**A survey of minimum direct gap and effective hole mass in crystals of space group R-3**

Calculations with PBEsol in ABINIT supplied the minimum direct gap and effective hole mass for the 9 crystals of space group R-3 listed here.

| crystal | minimum direct gap (eV) | hole mass (mₑ) |
|---|---|---|
| Li8HfO6 | 5.637 | 1.26 |
| Li8ZrO6 | 5.193 | 1.34 |
| LiTaO3 | 4.487 | 1.72 |
| CaSnB2O6 | 4.207 | 2.49 |
| MgGeO3 | 4.003 | 1.95 |
| LiNbO3 | 3.969 | 1.81 |
| Li2TaNbO6 | 3.015 | 1.81 |
| Li8CeO6 | 2.578 | 2.07 |
| Li2SbPO6 | 2.359 | 2.21 |

- Broadly speaking, effective hole mass and minimum direct gap move in opposite directions in this table.
- One departure from the rule concerns CaSnB2O6 and Li2TaNbO6. Although CaSnB2O6 has the larger effective hole mass (2.49 mₑ, compared with 1.81 mₑ), its minimum direct gap of 4.207 eV is larger than the 3.015 eV of Li2TaNbO6.
- The effective hole mass ranges from 1.26 mₑ for Li8HfO6 to 2.49 mₑ for CaSnB2O6.